Crystals that contain zinc compared by minimum direct gaps

For this exercise we calculated the minimum direct gaps of 13 crystals that contain zinc with HSE06@PBE, using GPAW, and collected the results in the table. The structures used here were not relaxed with the same method: they had been relaxed with PBE beforehand. The mean atomic mass is included for comparison. It is taken from the formula and does not depend on the calculations.

| crystal | structure | minimum direct gap (eV) | mean atomic mass (u) |
|---|---|---|---|
| ZnF2 | fluorite | 6.45 | 34.5 |
| Mg2ZnCdO4 | P4/mmm | 3.58 | 36.3 |
| Mg3Zn5O8 | Imm2 | 3.32 | 33.0 |
| Mg4ZnS5 | I4/m | 3.14 | 32.3 |
| MgZn5O6 | P31m | 2.86 | 37.3 |
| ZnIn4CdO8 | F-43m | 2.50 | 54.6 |
| Mg3ZnSe2S2 | I4/mmm | 2.02 | 45.0 |
| ZnBeTeS | R3m | 1.70 | 58.5 |
| Zn3Cd3TeSe3S2 | P31m | 1.69 | 80.2 |
| ZnCdSe2 | I-42d | 1.60 | 83.9 |
| Zn2Cd3HgTe6 | P3m1 | 0.96 | 119.5 |
| LiZnSb | P6_3mc | 0.94 | 64.7 |
| ZnCd3Te2Se2 | P3m1 | 0.92 | 102.0 |

Compare the minimum direct gap with the mean atomic mass: where the first is larger, the second is usually lower. A counterexample is found in ZnF2 and Mg4ZnS5: 6.45 eV against 3.14 eV in minimum direct gap, so ZnF2 has the larger minimum direct gap, but 34.5 u against 32.3 u in mean atomic mass, so its mean atomic mass is higher. Of the crystals in the table, ZnF2 has the largest minimum direct gap, 6.45 eV, and ZnCd3Te2Se2 has the smallest, 0.92 eV.